Calculations with LDA in CP2K 2026.2 provided the ionisation energy and band gap of 7 films that contain magnesium, which are listed in the table below. All calculations start from structures relaxed beforehand with HSE06.

<table>
<tr><th>crystal</th><th>crystal structure</th><th>film</th><th>ionisation energy (eV)</th><th>band gap (eV)</th></tr>
<tr><td>MgVO3(010)</td><td>Cmcm</td><td>5.1 Å</td><td>4.34</td><td>0.49</td></tr>
<tr><td>Mg3N2(10-10)</td><td>P6_3/mmc</td><td>6.0 Å</td><td>3.67</td><td>0.55</td></tr>
<tr><td>MgTe(11-20)</td><td>NiAs type</td><td>10.5 Å</td><td>5.75</td><td>0.78</td></tr>
<tr><td>MgNiO3(0001)</td><td>R-3</td><td>13.5 Å</td><td>6.90</td><td>0.89</td></tr>
<tr><td>MgHgTe2(110)</td><td>I-42d</td><td>11.4 Å</td><td>5.51</td><td>1.31</td></tr>
<tr><td>Mg2ZnCdO4(11-20)</td><td>P3m1</td><td>8.3 Å</td><td>5.79</td><td>1.36</td></tr>
<tr><td>Mg2CdSeS2(100)</td><td>Cmc2_1</td><td>18.5 Å</td><td>6.17</td><td>2.20</td></tr>
</table>

The largest band gap in the table belongs to Mg2CdSeS2(100) (2.20 eV), the smallest to MgVO3(010) (0.49 eV). The band gap and the ionisation energy tend to rise together: where the band gap is larger, the ionisation energy is mostly higher too. The trend does not hold for Mg2ZnCdO4(11-20) and MgNiO3(0001). Although the band gap of Mg2ZnCdO4(11-20) is larger, at 1.36 eV compared with 0.89 eV, its ionisation energy is lower: 5.79 eV against 6.90 eV.